Using SevenNet 0.13.0 with SevenNet-0, formation energy, density and mean nearest-neighbour distance were computed for 19 crystals of three elements, and these values make up the table below. The mean atomic mass is not a calculated result: it follows directly from the formula.

```
crystal	structure	mean atomic mass (u)	formation energy (eV/atom)	density (g/cm³)	mean nearest-neighbour distance (Å)
TiW2N3	P-6m2	76	-0.71	12.32	2.18
ZrHf3N4	Pm-3m	85	-1.77	11.97	2.28
VFe2Sn	Heusler	70	-0.06	8.74	2.59
Ti4AlRu5	P4/mmm	72	-0.81	8.31	2.62
Mn3GaN	Pm-3m	50	-0.33	7.65	2.05
ZnPt3S6	Cmmm	84	-0.30	7.47	2.39
Ni8Si3Ge5	Pm	57	-0.37	7.27	2.34
Pb2ClF3	R3m	84	-2.07	6.45	2.56
InCuO2	P3m1	53	-0.91	6.14	2.08
ZrGe3O8	P2/m	36	-2.03	5.71	1.93
LaScO3	Pnma	46	-3.58	5.67	2.17
AlInO3	R3	38	-2.19	5.63	1.97
Zr3HfS8	R-3m	59	-1.39	4.80	2.70
YMgGa	P-62m	61	-0.51	4.44	2.91
Ga2SbP3	I-4m2	59	-0.19	4.23	2.43
YAlN2	R3m	36	-1.21	4.04	2.01
Cs2GeF6	Fm-3m	50	-2.75	3.86	2.16
Mg3CdN	Pm-3m	40	-0.32	3.85	2.39
LiTeH	Pmc2_1	45	-0.43	3.44	2.03
```

As a rule, though not without exceptions, a larger mean nearest-neighbour distance goes together with a higher mean atomic mass in this table. Compare Zr3HfS8 with ZrHf3N4. With 2.70 Å against 2.28 Å, Zr3HfS8 has the larger mean nearest-neighbour distance, and still its mean atomic mass is lower: 59 u against 85 u.